### Ionisation energy, electron affinity and minimum direct gap of films that contain tellurium

12 films that contain tellurium listed. Their ionisation energy, electron affinity and minimum direct gap were calculated with HSE06@PBE, run in GPAW 26.7.0. Before these runs, all structures were relaxed with PBEsol.

```
crystal	crystal structure	film	ionisation energy (eV)	electron affinity (eV)	minimum direct gap (eV)
TeO2(001)	–	9 Å, Te at the surface	6.2	2.49	3.880
Zn3Te2Se(11-20)	P3m1	4.2 Å	6.0	2.78	3.265
MgZnTe2(11-20)	P3m1	6.6 Å	6.1	3.08	3.155
BeTe(110)	zinc blende	9.9 Å	5.6	3.42	2.932
MgTe(10-10)	P6_3mc	7.9 Å	6.1	3.29	2.913
Zn2TeSe(11-20)	R3m	8.3 Å	5.9	3.32	2.616
Zn5Te4Se(100)	I-4	9.5 Å	5.7	3.58	2.169
LiAgTe(110)	half-Heusler	9.2 Å	4.8	2.83	2.011
TeSe5(100)	C2	10.5 Å	6.1	4.75	1.499
Mg3Te2S(110)	–	12 Å, S at the surface	4.7	3.47	1.415
CdPb3Te4(100)	C2/m	14.6 Å	4.3	3.19	1.149
Ge3Sn3Te3SeS2(010)	Cm	12.4 Å	4.9	3.81	1.105
```

Ionisation energy and minimum direct gap tend to rise together here. There are exceptions. Not all pairs follow. For TeSe5(100), ionisation energy is 6.1 eV and minimum direct gap is 1.499 eV. For BeTe(110), ionisation energy is 5.6 eV and minimum direct gap is 2.932 eV. So the higher ionisation energy comes with the smaller minimum direct gap here. The minimum direct gap of TeO2(001) is the largest here, 3.880 eV. That of Ge3Sn3Te3SeS2(010) is the smallest, 1.105 eV.